Maximum gap near the Fermi level and maximum atomic spin moment of point defects in crystals that contain oxygen

This page collects maximum gap near the Fermi level and maximum atomic spin moment for 13 point defects in crystals that contain oxygen. All values come from HSE06 calculations in the unnamed code. All structures come from a prior relaxation with r2SCAN.

```
crystal,crystal structure,defect,max. gap near the Fermi level (eV),max. spin moment of an atom (μB)
NaMgBO3,C2/c,"B vacancy, cell of 35 atoms",3.06,0.9
HfTiPb2O6,I4mm,"Cu-doped, cell of 40 atoms",3.29,0.7
BaGeB2O6,R-3,"Al-doped, cell of 70 atoms",5.33,0.1
Mg2ZnO3,P-3m1,"Cu-doped, cell of 36 atoms",3.26,0.8
SiO2,Ibam,"Ga-doped, cell of 54 atoms",6.55,0.2
Ba4Zr3O10,I4/mmm,"Na-doped, cell of 34 atoms",4.47,0.2
YTaO4,C2/c,"Mg-doped, cell of 24 atoms",5.03,0.3
Cs3NbO8,I-42m,"Cs vacancy (8-fold site), cell of 47 atoms",4.10,0.1
TaInO4,P2/c,12.5% Zn,4.86,0.2
Mg2SiO4,Cmc2_1,"B-doped, cell of 42 atoms",3.77,0.6
Sr2Ti3O8,C2/m,"In-doped, cell of 26 atoms",2.32,0.5
ScHfTaO6,P4_2nm,"Hf vacancy, cell of 35 atoms",2.75,1.1
Zn2CdO3,Cmc2_1,"Ni-doped, cell of 24 atoms",1.20,1.7
```

For maximum gap near the Fermi level, the values run between 1.20 eV for Ni-doped Zn2CdO3 and 6.55 eV for Ga-doped SiO2. In most cases, a larger maximum atomic spin moment goes together with a smaller maximum gap near the Fermi level. The tendency does not hold for Cu-doped Mg2ZnO3 and In-doped Sr2Ti3O8. With 0.8 μB against 0.5 μB, Cu-doped Mg2ZnO3 has the larger maximum atomic spin moment, yet its maximum gap near the Fermi level (3.26 eV) is larger than that of In-doped Sr2Ti3O8 (2.32 eV).